This table lists the mean nearest-neighbour distance, density and minimum direct gap of 11 crystals of four elements. The values were calculated with PBEsol in Quantum ESPRESSO. Unlike the other values, the mean atomic mass is not a result of the calculations. It is taken from the formula.

| crystal | structure | mean atomic mass (u) | mean nearest-neighbour distance (Å) | density (g/cm³) | minimum direct gap (eV) |
|---|---|---|---|---|---|
| NaCNO | R3m | 16.25 | 1.511 | 1.89 | 4.6 |
| Al3B2AsP4 | R3m | 30.14 | 2.161 | 2.91 | 0.7 |
| Al3Ga3WO12 | R3 | 35.05 | 1.892 | 6.08 | 3.2 |
| Sc2AlInN4 | R3m | 35.97 | 2.184 | 5.54 | 1.5 |
| CaHfAl2O6 | I-42m | 36.85 | 1.949 | 6.29 | 3.2 |
| Y4Sc3InN8 | P2/m | 44.84 | 2.309 | 5.78 | 0.3 |
| Y3ScIn2N6 | Pmmm | 52.11 | 2.345 | 6.51 | 0.4 |
| RbLiTa2O6 | Fm-3m | 55.03 | 2.155 | 7.25 | 2.2 |
| LaSc2S4I | P4/mmm | 60.50 | 2.582 | 3.38 | 0.7 |
| CaZnSbF | P4/nmm | 61.55 | 2.535 | 5.29 | 0.3 |
| In2Au2S3O3 | C2 | 76.78 | 2.085 | 7.27 | 0.9 |

The mean minimum direct gap differs between two groups. It is 2.8 eV for the 5 crystals that contain oxygen. It is 0.7 eV for the others. The columns for minimum direct gap and mean nearest-neighbour distance show a trend. The mean nearest-neighbour distance mostly decreases as the minimum direct gap increases. One exception can be seen when LaSc2S4I is compared with Y4Sc3InN8. LaSc2S4I has the larger minimum direct gap, 0.7 eV against 0.3 eV. But its mean nearest-neighbour distance is larger, 2.582 Å against 2.309 Å.